# Comparing static permittivity, volume per atom and minimum optical phonon frequency among crystals of two elements

Here we look at 8 crystals of two elements. Their static permittivity, volume per atom and minimum optical phonon frequency, as listed below, are results of calculations with PBE+D3, performed in VASP 6.6.1.

<table>
<tr><th>crystal</th><th>structure</th><th>static relative permittivity</th><th>volume per atom (Å³)</th><th>min. optical phonon at Γ (cm⁻¹)</th></tr>
<tr><td>CaF2</td><td>fluorite</td><td>8</td><td>13.77</td><td>242.96</td></tr>
<tr><td>AlN</td><td>wurtzite</td><td>9</td><td>10.49</td><td>238.87</td></tr>
<tr><td>BeCl2</td><td>CdI2 type</td><td>71</td><td>17.74</td><td>88.32</td></tr>
<tr><td>MgTe</td><td>wurtzite</td><td>8</td><td>33.19</td><td>36.63</td></tr>
<tr><td>BeCl2</td><td>Ibam</td><td>4</td><td>23.00</td><td>61.23</td></tr>
<tr><td>CdF2</td><td>fluorite</td><td>9</td><td>13.60</td><td>208.64</td></tr>
<tr><td>MgF2</td><td>fluorite</td><td>10</td><td>10.19</td><td>244.38</td></tr>
<tr><td>SrF2</td><td>fluorite</td><td>7</td><td>16.54</td><td>206.58</td></tr>
</table>

In most cases, a crystal whose minimum optical phonon frequency is higher has a volume per atom that is smaller. The tendency does not hold for every pair. Compare CaF2 and AlN: CaF2 has the higher minimum optical phonon frequency (242.96 cm⁻¹ against 238.87 cm⁻¹), while its volume per atom is larger (13.77 Å³ against 10.49 Å³). In the series MgF2 10.19 Å³, CaF2 13.77 Å³, SrF2 16.54 Å³, a single element is replaced by the next one down its group, and each replacement raises the volume per atom. The volume per atom ranges from 10.19 Å³ for MgF2 to 33.19 Å³ for MgTe.